### Crystals of space group Cm: Poisson's ratio, lattice parameter c and Young's modulus

Calculations with r2SCAN in the unnamed code gave the Poisson's ratio, lattice parameter c and Young's modulus listed here for 6 crystals of space group Cm.

| crystal | Poisson's ratio | c (Å) | Young's modulus (GPa) |
|---|---|---|---|
| SiGe2Sn3N8 | 0.247 | 6.04 | 325 |
| Si2GeSn3N8 | 0.273 | 5.99 | 307 |
| In2BAsP2 | 0.266 | 5.66 | 113 |
| GaIn2AsP2 | 0.269 | 5.84 | 96 |
| AlIn2AsP2 | 0.277 | 5.83 | 95 |
| ZnCdO2 | 0.402 | 5.43 | 75 |

A higher Young's modulus is, as a rule, accompanied by a lower Poisson's ratio. Si2GeSn3N8 departs from this pattern relative to In2BAsP2. Its Young's modulus is higher, 307 GPa against 113 GPa, while its Poisson's ratio is higher, 0.273 against 0.266. At 0.402, the Poisson's ratio of ZnCdO2 is the highest in the table. The lowest is that of SiGe2Sn3N8, at 0.247.